Table of crystals of three elements with effective hole mass, minimum direct gap and effective electron mass

I computed effective hole mass, minimum direct gap and effective electron mass for 8 crystals of three elements with optB86b-vdW, using VASP. The results are in the table. Structural relaxation was done separately, with rev-vdW-DF2. I took the mean atomic mass from the formula, not from the calculations.

\begin{tabular}{lrrrr}
\hline
crystal & mean atomic mass (u) & hole mass (mₑ) & minimum direct gap (eV) & electron mass (mₑ) \\
\hline
B6SbN5 (R32) & 21.4 & 0.35 & 1.045 & 0.8 \\
B6AsN5 (R32) & 17.5 & 0.44 & 1.729 & 0.8 \\
B6PN5 (R32) & 13.8 & 0.48 & 1.995 & 0.8 \\
MgSnS2 (P4mm) & 51.8 & 0.74 & 1.240 & 0.4 \\
AlBN2 (Pmm2) & 16.5 & 1.68 & 2.772 & 0.5 \\
AlBP2 (Pmm2) & 24.9 & 0.52 & 0.850 & 0.4 \\
MoTeSe (C2/m) & 100.8 & 1.56 & 0.954 & 0.6 \\
AlBAs2 (Pmm2) & 46.9 & 0.47 & 0.767 & 0.4 \\
\hline
\end{tabular}

Crystals with a higher mean atomic mass mostly have a smaller minimum direct gap. One exception: MgSnS2 has a higher mean atomic mass than AlBP2, 51.8 u against 24.9 u, but its minimum direct gap is larger, 1.240 eV against 0.850 eV. The minimum direct gap decreases steadily along AlBN2 2.772 eV, AlBP2 0.850 eV, AlBAs2 0.767 eV, where only one element changes, down its group.